**A comparison of mean nearest-neighbour distance and density among crystals of space group R-3m**

The following table summarises calculated mean nearest-neighbour distance and density for 8 crystals of space group R-3m, obtained with PBEsol in SIESTA.

| crystal | mean nearest-neighbour distance (Å) | density (g/cm³) |
|---|---|---|
| CsYTe2 | 3.243 | 5.2 |
| CdPb3Te2S2 | 2.986 | 7.7 |
| PdPt4 | 2.749 | 19.8 |
| SiGe | 2.404 | 3.9 |
| BaPd4O8 | 2.093 | 5.6 |
| YAuO2 | 2.087 | 8.1 |
| YCuO2 | 1.931 | 5.1 |
| HgCN2 | 1.548 | 7.1 |

Here the density varies without any evident dependence on the mean nearest-neighbour distance. The two ends of the range in mean nearest-neighbour distance are marked by CsYTe2, with 3.243 Å, and by HgCN2, with 1.548 Å.